## Surface energy and mean nearest-neighbour distance of films that contain carbon

PET-OMat-S calculations in UPET supplied the surface energy and mean nearest-neighbour distance of the 17 films that contain carbon in the following table.

| crystal | crystal structure | film | surface energy (J/m²) | mean nearest-neighbour distance (Å) |
|---|---|---|---|---|
| In2TeC(11-20) | R3m | 6.0 Å | 0.5 | 2.350 |
| TiTaAlC(10-10) | P-3m1 | 8.0 Å | 2.6 | 2.264 |
| Hf3C2N(110) | I4/mmm | 6.9 Å | 1.6 | 2.262 |
| Ti4AlCdC2(11-20) | P-6m2 | 7.6 Å | 2.1 | 2.253 |
| Zr4CN3(010) | C2/m | 4.9 Å | 2.7 | 2.233 |
| YTaC2(11-20) | R-3m | 8.1 Å | 2.3 | 2.212 |
| Si6Ge3C(010) | Cm | 5.6 Å | 1.2 | 2.194 |
| TaNb3C4(11-20) | R-3m | 6.3 Å | 2.8 | 2.149 |
| Si3Ge3SnC(010) | Cm | 3.8 Å | 0.7 | 2.137 |
| Nb2C(10-10) | CdI2 type | 5.4 Å | 2.7 | 2.135 |
| ZrWC2(11-20) | P-6m2 | 7.7 Å | 3.0 | 2.126 |
| NbWCN(11-20) | P3m1 | 8.7 Å | 3.0 | 2.121 |
| MoC(110) | zinc blende | 8.2 Å | 1.6 | 1.965 |
| ZnAl3C3(11-20) | R3m | 5.1 Å | 1.7 | 1.896 |
| Si3SnC4(11-20) | P3m1 | 6.4 Å | 1.9 | 1.854 |
| Si2PbC3(100) | Imm2 | 4.9 Å | 1.8 | 1.832 |
| GdC2(110) | I4/mmm | 10.4 Å | 0.5 | 1.700 |

Dividing the table by whether the crystals contain niobium gives a mean surface energy of 2.8 J/m² for the 3 that do and 1.7 J/m² for those that do not. No clear relation between the surface energy and the mean nearest-neighbour distance appears in this table.